Listed here are 10 point defects in crystals that contain tantalum together with their maximum shift of a host atom and density of states near the Fermi level. The values were computed with PBEsol in VASP.

```
crystal    crystal structure                                                                       defect  max. shift of a host atom (Å)  DOS within 0.4 eV of the Fermi level (states/eV per atom)
Ta2AlCu                 Pmmm                                          Ta-on-Cu antisite, cell of 32 atoms                           0.04                                                        0.6
Ta2WMoP4                  Cm                     P vacancy (next to 1 Mo, 2 Ta and 3 W), cell of 23 atoms                           0.09                                                        0.5
TaNbSe2S2                  –                                          Ta vacancy, sheet, cell of 35 atoms                           0.12                                                        0.4
TaWSiC                  C2/m  W-on-Si antisite, +1.2% biaxial strain in the (001) plane, cell of 24 atoms                           0.77                                                        0.4
TiTaAlC                P-3m1                                   C vacancy (next to 6 Ta), cell of 31 atoms                           0.03                                                        0.4
Ta5Si3                I4/mcm                                  Si vacancy (10-fold site), cell of 31 atoms                           0.06                                                        0.4
TiTaSi4                 Amm2                                                 Ti vacancy, cell of 29 atoms                           0.18                                                        0.3
TiTa2NbC4                R3m                            Nb-on-Ta antisite (site 1 of 2), cell of 32 atoms                           0.01                                                        0.3
Ta3AlC2             P6_3/mmc                                   Ta vacancy (3-fold site), cell of 47 atoms                           0.10                                                        0.3
TaW3Si8               P4/mmm                                             C interstitial, cell of 25 atoms                           0.23                                                        0.3
```

Among these crystals the maximum shift of a host atom is largest for the W-on-Si antisite in TaWSiC (0.77 Å) and smallest for the Nb-on-Ta antisite in TiTa2NbC4 (0.01 Å). In this table the maximum shift of a host atom and the density of states near the Fermi level show no clear relation. Of the crystals listed, 3 contain tungsten. Their mean maximum shift of a host atom is 0.36 Å, while that of the others is 0.08 Å.